In this example, 16 point defects in crystals that contain phosphorus are compared. Their defect formation energy, outward shift of the neighbours and maximum shift of a host atom were calculated with PET-OMat-S, using UPET.

| crystal | crystal structure | defect | defect formation energy (eV) | mean outward shift of neighbours (Å) | max. shift of a host atom (Å) |
|---|---|---|---|---|---|
| Al6P5N | P31m | P vacancy (site 2 of 2), cell of 35 atoms | 3.73 | -0.07 | 0.5 |
| Al3As2P | P3m1 | P vacancy, +1.2% biaxial strain in the (0001) plane, cell of 23 atoms | 3.87 | -0.10 | 0.4 |
| GaInAsP | C222 | P-on-As antisite, −2.4% biaxial strain in the (110) plane, cell of 32 atoms | -0.15 | -0.06 | 0.1 |
| K4HgP2 | R-3m | P vacancy, cell of 27 atoms | 1.49 | -0.34 | 0.3 |
| AlInSbP | Pmm2 | In-on-Al antisite, cell of 32 atoms | 0.38 | 0.15 | 0.2 |
| Ga4In2AsP5 | Pm | Ga-on-In antisite (next to 2 As and 2 P), cell of 24 atoms | -0.44 | -0.12 | 0.2 |
| GaIn2P3 | I-4m2 | Ga-on-In antisite, −1% biaxial strain in the (001) plane, cell of 30 atoms | -0.43 | -0.14 | 0.2 |
| AlBP2 | R3m | B-on-Al antisite, cell of 28 atoms | 0.19 | -0.26 | 0.3 |
| In4Sb2AsP | R3m | In-on-Sb antisite (site 1 of 2), cell of 32 atoms | 1.11 | 0.01 | 0.1 |
| Al2Ga3InP3N3 | P31m | Ga-on-Al antisite, cell of 36 atoms | 1.31 | 0.07 | 0.1 |
| Al2GaAs2P | P3m1 | As-on-Ga antisite, cell of 24 atoms | 1.89 | 0.12 | 0.1 |
| FeP2 | Pnnm | P-on-Fe antisite, cell of 24 atoms | 1.72 | 0.13 | 0.1 |
| B2PN | R3m | B vacancy (next to 1 N), cell of 27 atoms | 1.22 | 0.17 | 0.2 |
| Fe3P | I-4 | Fe-on-P antisite, cell of 32 atoms | 1.41 | 0.02 | 0.1 |
| Al2AsP | R3m | P-on-Al antisite (next to 1 As and 3 P), cell of 28 atoms | 2.85 | 0.06 | 0.1 |
| Cu3PS4 | Pmn2_1 | Cu vacancy (site 2 of 2), cell of 31 atoms | 0.13 | -0.02 | 0.1 |

The lowest defect formation energy in this set, -0.44 eV, belongs to the Ga-on-In antisite in Ga4In2AsP5, and the highest defect formation energy, 3.87 eV, belongs to the P vacancy in Al3As2P. No clear relation between defect formation energy and outward shift of the neighbours can be seen in this table. The table can be split into the 6 crystals that contain indium and the rest. The mean defect formation energy is 0.30 eV for the first group and 1.85 eV for the second.

The defects are neutral, and their energies are given for atoms exchanged with the pure elements.